For 11 nitrogen vacancies in crystals that contain nitrogen we calculated the maximum shift of a host atom, defect formation energy and outward shift of the neighbours with PET-OMat-S in UPET, and the results are in the table below.

| crystal | crystal structure | defect | max. shift of a host atom (Å) | defect formation energy (eV) | mean outward shift of neighbours (Å) |
|---|---|---|---|---|---|
| HfMoN2 | P-6m2 | N vacancy (next to 3 Hf and 3 Mo), cell of 31 atoms | 0.158 | 1.6 | -0.083 |
| Ga6PN5 | P3m1 | N vacancy (site 1 of 5), cell of 35 atoms | 0.082 | 3.1 | -0.029 |
| WMo3N4 | P-6m2 | N vacancy (next to 3 Mo and 3 W), cell of 31 atoms | 0.043 | 1.4 | -0.027 |
| AlN | zinc blende | N vacancy, cell of 31 atoms | 0.007 | 1.4 | 0.001 |
| Al2InN3 | P3m1 | N vacancy (site 3 of 6), cell of 47 atoms | 0.461 | 0.7 | 0.017 |
| TiMoN2 | C2/m | N vacancy (next to 4 Mo and 2 Ti), cell of 31 atoms | 0.072 | 2.4 | 0.031 |
| Ti2NbMoN4 | P3m1 | N vacancy (next to 3 Nb and 3 Ti), cell of 31 atoms | 0.045 | 3.2 | 0.038 |
| ZrHf7CN7 | Cm | N vacancy (site 6 of 7), cell of 31 atoms | 0.070 | 3.3 | 0.039 |
| Si2Ge3SnN8 | Pm | N vacancy (site 5 of 8), cell of 27 atoms | 0.079 | 4.7 | 0.049 |
| Sc4AlN5 | C2/m | N vacancy (next to 6 Sc), cell of 29 atoms | 0.081 | 3.8 | 0.068 |
| B2AsN | P-4m2 | N vacancy, cell of 31 atoms | 0.396 | 3.2 | 0.343 |

Of all crystals in the table, the N vacancy in B2AsN has the largest outward shift of the neighbours (0.343 Å) and the N vacancy in HfMoN2 the smallest outward shift of the neighbours (-0.083 Å). On the whole, the outward shift of the neighbours and the defect formation energy go up together: a larger outward shift of the neighbours tends to come with a higher defect formation energy. The N vacancy in Al2InN3 and the N vacancy in HfMoN2 go the other way. Although the outward shift of the neighbours of the N vacancy in Al2InN3 (0.017 Å) is larger than that of the N vacancy in HfMoN2 (-0.083 Å), the defect formation energy of the N vacancy in Al2InN3 (0.7 eV) is lower than that of the N vacancy in HfMoN2 (1.6 eV). For the defect energies, atoms are exchanged with the pure elements, and the defects carry no charge.